This page lists the volume per atom and formation energy of 7 crystals that contain niobium. I calculated all values with PBE in CP2K.

\begin{tabular}{lrrr}
\hline
crystal & structure & volume per atom (Å³) & formation energy (eV/atom) \\
\hline
NbNO & I4\_1md & 13.454 & -1.71 \\
Li4YNbO6 & C2 & 10.527 & -2.58 \\
TiNbS4 & Pmn2\_1 & 19.597 & -1.08 \\
NbVPC & P-6m2 & 12.410 & -0.78 \\
Nb3C2 & P6\_3/mmc & 13.597 & -0.39 \\
Nb3V3Fe2 & R3m & 14.255 & -0.02 \\
HfNbO4 & P-4m2 & 10.916 & -2.93 \\
\hline
\end{tabular}

The highest formation energy in the table belongs to Nb3V3Fe2 (-0.02 eV/atom), the lowest to HfNbO4 (-2.93 eV/atom). As a rule, the higher the formation energy, the larger the volume per atom, although the trend is not strict.

One exception is Nb3C2: its formation energy is higher than that of TiNbS4 (-0.39 eV/atom against -1.08 eV/atom), yet its volume per atom is smaller (13.597 Å³ against 19.597 Å³). For the crystals that contain oxygen, 3 in all, the formation energy averages -2.41 eV/atom. For the remaining ones it averages -0.57 eV/atom.